This table holds calculated values of density and mean nearest-neighbour distance for 8 crystals that contain terbium. The calculations used PET-OMat-S and were run in UPET.

```
crystal                density (g/cm³)  mean nearest-neighbour distance (Å)
TbYAl8 (Imm2)                    4.027                                 2.78
TbAl4 (Imma)                     4.625                                 2.78
TbS (rock salt)                  7.431                                 2.77
TbGa5Co (P4/mmm)                 7.672                                 2.63
TbYNi4 (F-43m)                   8.722                                 2.68
TbNiSb (half-Heusler)            8.731                                 2.76
Tb2BiO2 (I4/mmm)                 8.925                                 2.52
TbCo2Ni3 (Cmmm)                  9.210                                 2.48
```

Crystals with a higher density mostly have a smaller mean nearest-neighbour distance. An exception appears between TbNiSb (density 8.731 g/cm³, mean nearest-neighbour distance 2.76 Å) and TbGa5Co (density 7.672 g/cm³, mean nearest-neighbour distance 2.63 Å). The density is higher for TbNiSb, but its mean nearest-neighbour distance is larger.